The table we put together listed the Fermi velocity and density of states near the Fermi level of 10 crystals of three elements, all calculated with LDA (VWN) in FLEUR MaX-R8.1. All the crystal structures had been relaxed beforehand with PBE+D3(BJ), and those were the structures the calculations used.

| crystal | structure | mean Fermi velocity (×10⁵ m/s) | DOS within 0.2 eV of the Fermi level (states/eV per atom) |
|---|---|---|---|
| HfTeSe | P3m1 | 4.24 | 0.24 |
| HfTeS | P3m1 | 4.01 | 0.25 |
| TiSeS | P3m1 | 3.70 | 0.27 |
| GaCuS2 | P4/mmm | 7.13 | 0.37 |
| SnSbF | P-6m2 | 6.83 | 0.49 |
| CuSnO2 | I4mm | 3.02 | 0.57 |
| NbBiBr | P3m1 | 3.85 | 0.65 |
| NbSbBr | P3m1 | 3.68 | 0.66 |
| NbAsBr | P3m1 | 3.62 | 0.72 |
| NbTeS | R3m | 2.11 | 1.05 |

The highest density of states near the Fermi level in the table belonged to NbTeS (1.05 states/eV per atom), and the lowest density of states near the Fermi level belonged to HfTeSe (0.24 states/eV per atom). Crystals whose density of states near the Fermi level was higher usually had a Fermi velocity that was lower, with some exceptions. Take GaCuS2 and HfTeSe. GaCuS2 had a higher density of states near the Fermi level (0.37 states/eV per atom vs. 0.24 states/eV per atom) but a higher Fermi velocity (7.13 ×10⁵ m/s vs. 4.24 ×10⁵ m/s), which went against the trend. Likewise, when we put SnSbF next to HfTeS, SnSbF had the higher density of states near the Fermi level at 0.49 states/eV per atom compared with 0.25 states/eV per atom, but for Fermi velocity it was the other way round from what the trend suggested, with 6.83 ×10⁵ m/s for SnSbF being higher than 4.01 ×10⁵ m/s for HfTeS.